## Overview of lattice parameter c and formation energy for crystals of space group P4_222

Below are 6 crystals of space group P4_222 with their lattice parameter c and formation energy. All values were calculated with PBE in VASP.

```
crystal,c (Å),formation energy (eV/atom)
NaInO,4.938,-0.76
InAgO,4.942,-0.29
ScAuGe,6.385,-0.31
InAuO,4.605,-0.27
LiInO,4.967,-1.00
InCuO,4.457,-0.44
```

ScAuGe has the largest lattice parameter c in the table, at 6.385 Å, and InCuO the smallest, at 4.457 Å. The formation energy does not follow the lattice parameter c in any clear way in this set. The series InCuO 4.457 Å, InAgO 4.942 Å, InAuO 4.605 Å shows no consistent trend in lattice parameter c down the group.